## The band gap, minimum optical phonon frequency and volume per atom of crystals of four elements

Using r2SCAN+rVV10 in VASP, we obtain the band gap, minimum optical phonon frequency and volume per atom of 10 crystals of four elements. The table below lists the results. Unlike the other values, the mean atomic mass follows from the formula and requires no calculation.

```
crystal     structure  mean atomic mass (u)  band gap (eV)  min. optical phonon at Γ (cm⁻¹)  volume per atom (Å³)
Ga3InSe3S        P3m1                  74.1           1.24                               19                 24.86
GaIn3Se2S2       P3m1                  79.5           1.05                               18                 26.73
Ga4TeSe2S        P3m1                  74.6           1.03                               25                 25.20
HfPtSe2S2        P2/m                  99.3           0.72                              −74                 22.39
MgCdHgSe3        P3m1                  95.7           0.63                               20                 27.90
ZrHfSe2S2       P-3m1                  82.0           0.57                               25                 23.99
AlGaSbP          Pmm2                  62.4           0.55                               58                 24.30
BiAsTe2S          R3m                 114.2           0.46                               32                 28.62
Al2In2SbP3         Pm                  62.3           0.36                               22                 24.88
InCuAgPd        F-43m                  98.2           0.00                              121                 15.87
```

InCuAgPd has the highest minimum optical phonon frequency in the table, 121 cm⁻¹, and HfPtSe2S2 has the lowest, −74 cm⁻¹. Crystals with a higher minimum optical phonon frequency tend to have a smaller band gap, though the relation is not strict.

Ga3InSe3S and HfPtSe2S2 go against this tendency: Ga3InSe3S has the higher minimum optical phonon frequency (19 cm⁻¹ against −74 cm⁻¹), yet its band gap is larger (1.24 eV against 0.72 eV). For the crystals that contain selenium, 6 in number, the mean minimum optical phonon frequency is 6 cm⁻¹, while the remaining crystals average 58 cm⁻¹.

The table lists imaginary phonon frequencies as negative numbers. Any negative value therefore marks a structure that is not stable in this form.